Values of change in volume per atom and distance to the site's neighbours for 7 point defects in crystals that contain hafnium are given below. They were calculated with SIESTA at the PW91 level.

```
crystal    crystal structure                     defect  change in volume (%)  mean distance to neighbours (Å)
Hf4NbC5               I4/mmm                      20% O                  -0.3                            2.349
Zr2HfTiN4             P4/mmm                      25% W                  -2.3                            2.230
ZrHf2TiO8               Pmm2  N-doped, cell of 24 atoms                   0.7                            1.968
ZrHf4N5                 Immm                      20% O                   0.1                            2.314
HfSiO4                  Cmmm                   6.25% Cl                   5.3                            2.394
Sr2HfRuO6               I4/m                    16.7% N                   0.9                            2.016
HfWO5                     Pm                      20% N                  -0.1                            2.052
```

The largest change in volume per atom is found for HfSiO4 with 6.25% Cl, with 5.3 %. The smallest is found for Zr2HfTiN4 with 25% W, with -2.3 %. We find no clear trend of the distance to the site's neighbours with the change in volume per atom in this set. Of the crystals listed, 4 contain oxygen. Their mean change in volume per atom is 1.7 %, against -0.8 % for the others.